The following table gives calculated values of estimated Vickers hardness, elastic constant C13, basal-plane lattice thermal conductivity at 300 K and elastic constant C12 for 12 crystals of space group P-4m2. The calculations were carried out in UPET 0.3.1 at the PET-OMat-S level.

| crystal | estimated Vickers hardness (GPa) | C13 (GPa) | basal-plane lattice thermal conductivity at 300 K (W/(m K)) | C12 (GPa) |
|---|---|---|---|---|
| InAlSb2 | 3 | 33.09 | 14.37 | 19.1 |
| In3AsP2 | 4 | 41.22 | 30.59 | 21.7 |
| Al2SbP | 5 | 45.37 | 36.28 | 23.4 |
| Si7Sn | 7 | 52.53 | 44.69 | 28.0 |
| Si7Ge | 9 | 53.59 | 70.76 | 26.9 |
| Al2AsP | 6 | 54.18 | 57.65 | 28.2 |
| GaAlP2 | 7 | 55.36 | 47.70 | 27.3 |
| Al3AsP2 | 7 | 56.52 | 46.90 | 29.9 |
| B2SbAs | 14 | 58.12 | 289.17 | 24.4 |
| B2SbP | 15 | 66.36 | 195.31 | 31.9 |
| GaBP2 | 11 | 69.55 | 77.25 | 39.5 |
| SiC3 | 37 | 123.56 | 196.79 | 17.1 |

Crystals with a higher basal-plane lattice thermal conductivity at 300 K tend to have a higher estimated Vickers hardness as well, although the trend is not strict. An exception to the trend appears when Al2AsP is compared with Si7Sn. The basal-plane lattice thermal conductivity at 300 K of Al2AsP, 57.65 W/(m K), is higher than that of Si7Sn, 44.69 W/(m K), and still its estimated Vickers hardness is lower, 6 GPa against 7 GPa. Although the basal-plane lattice thermal conductivity at 300 K is almost identical for B2SbP (195.31 W/(m K)) and SiC3 (196.79 W/(m K)), their estimated Vickers hardness differs markedly, at 15 GPa against 37 GPa. The estimated Vickers hardness of SiC3, 37 GPa, is the highest in the set, whereas that of InAlSb2, 3 GPa, is the lowest.